Below are 12 crystals that contain indium with their mean nearest-neighbour distance and density. Each value was computed in VASP 6.6.1 at the r2SCAN level.

| crystal | structure | mean nearest-neighbour distance (Å) | density (g/cm³) |
|---|---|---|---|
| Na3InF6 | P2_1/c | 2.1301 | 3.75 |
| Al2Ga3InP3N3 | P31m | 2.0794 | 4.47 |
| InBPN | Pmc2_1 | 1.8466 | 5.13 |
| Ga3In2As4P | R3m | 2.4617 | 5.22 |
| AlGaIn2Sb3As | Amm2 | 2.6286 | 5.25 |
| GaIn3SbAs2P | Pm | 2.5431 | 5.35 |
| GaIn4BAs6 | Cm | 2.4343 | 5.53 |
| Al2GaInO6 | R3 | 1.9201 | 5.68 |
| NaIn3 | Cu3Au type | 3.2844 | 6.09 |
| In2Bi | antifluorite | 3.2301 | 7.02 |
| YInPt | P-62m | 2.8747 | 10.17 |
| In2CuAu4Sn | Pmm2 | 2.7636 | 12.45 |

In most cases, where the mean nearest-neighbour distance is larger, the density is higher. The trend fails for Ga3In2As4P against Al2GaInO6. Mean nearest-neighbour distance: 2.4617 Å and 1.9201 Å. Density: 5.22 g/cm³ and 5.68 g/cm³. The density of Ga3In2As4P is lower despite the larger mean nearest-neighbour distance. Top of the range in mean nearest-neighbour distance: NaIn3, 3.2844 Å. Bottom: InBPN, 1.8466 Å.